The table lists 7 point defects in crystals that contain silicon together with their gap between filled and empty levels and maximum atomic spin moment, as calculated with PBE+D3 in VASP. Before these calculations, we relaxed all structures with PBE.

<table>
<tr><th>crystal</th><th>crystal structure</th><th>defect</th><th>gap between filled and empty levels (eV)</th><th>max. spin moment of an atom (μB)</th></tr>
<tr><td>Si3N4</td><td>I-43d</td><td>6.25% C</td><td>0.891</td><td>0.3</td></tr>
<tr><td>Si2GeO6</td><td>C2</td><td>Ag-doped, cell of 36 atoms</td><td>0.155</td><td>0.2</td></tr>
<tr><td>SiO2</td><td>I-42d</td><td>middle pair of N dopants, cell of 24 atoms</td><td>0.723</td><td>0.6</td></tr>
<tr><td>SiC</td><td>P6_3mc</td><td>C interstitial, cell of 73 atoms</td><td>0.069</td><td>0.3</td></tr>
<tr><td>Si3Ge3N8</td><td>Pm</td><td>Ge vacancy (site 2 of 3), cell of 41 atoms</td><td>0.000</td><td>0.7</td></tr>
<tr><td>Si5GeN8</td><td>I-4</td><td>Si vacancy (site 1 of 2), cell of 27 atoms</td><td>0.000</td><td>0.5</td></tr>
<tr><td>Si4SnC5</td><td>R3m</td><td>Si vacancy (site 1 of 4), cell of 29 atoms</td><td>0.000</td><td>0.0</td></tr>
</table>

We see no clear relation between the gap between filled and empty levels and the maximum atomic spin moment in this table. Splitting the table, we find a mean gap between filled and empty levels of 0.052 eV for the 3 crystals that contain germanium and 0.421 eV for the others.